The following table gives calculated values of lattice parameter c, lattice parameter b and volume per atom for 14 crystals of space group P2_1 that contain nitrogen. The calculations were carried out in VASP at the r2SCAN level.

```
crystal,c (Å),b (Å),volume per atom (Å³)
Pt2BiN3,6.4225,5.8647,15.480
Pt2SbN3,6.0774,5.0724,14.837
TiSiN2O,5.6574,5.0203,14.065
Sn2PN3,5.5496,5.4239,13.470
SiGeN2O,5.3777,4.9824,12.834
Pt2AsN3,5.8847,5.0828,12.741
Zn3MoN4,6.5986,5.3836,12.455
AlGaInN3,5.6751,5.2731,12.261
Ge2PN3,5.4261,5.9044,12.219
Mg2SiGeN4,6.5303,5.0649,11.135
HfNbNO3,5.2820,5.0789,11.134
Pt2PN3,5.1000,5.0865,10.999
Si2PN3,5.1977,5.7347,10.825
Zn2SiGeN4,6.3498,5.1006,10.821
```

The lattice parameter b spans a range from 4.9824 Å for SiGeN2O up to 5.9044 Å for Ge2PN3. In the present set, the volume per atom varies without any clear dependence on the lattice parameter b.